Table of calculated band gaps for crystals that contain aluminium

Listed below are the band gaps of 11 crystals that contain aluminium, as calculated with revPBE using GPAW. The crystal structures were relaxed beforehand with PBEsol. The mean atomic mass is not a calculated quantity. It follows directly from the chemical formula.

\begin{tabular}{lrrr}
\hline
crystal & structure & mean atomic mass (u) & band gap (eV) \\
\hline
ScAl4Ga2InO12 & Pm & 29.96 & 3.057 \\
LiAl4Au & Cccm & 51.97 & 0.000 \\
Al3Cu2Pt & P4/mmm & 67.19 & 0.000 \\
V3Al2N & P4\_132 & 36.80 & 0.000 \\
YSc2AlO6 & P-6m2 & 30.18 & 3.677 \\
CaTiAl2O6 & P4/mmm & 23.79 & 0.423 \\
BaTiAl2O6 & P4/mmm & 33.52 & 0.440 \\
Al6Ni & Cmcm & 31.51 & 0.000 \\
NbCr2AlSe6 & R3 & 69.77 & 0.000 \\
GaAlN2 & R3m & 31.18 & 2.810 \\
Al2O3 & C2/m & 20.39 & 4.752 \\
\hline
\end{tabular}

The band gaps and mean atomic masses in the table are broadly anticorrelated: crystals with a larger band gap mostly show a lower mean atomic mass. One deviation from the trend is found when YSc2AlO6 is compared with CaTiAl2O6: with a larger band gap (3.677 eV against 0.423 eV), YSc2AlO6 nevertheless has a mean atomic mass that is higher (30.18 u against 23.79 u).

The calculations do not establish that each of these crystals can be made, and several are known only as hypothetical structures.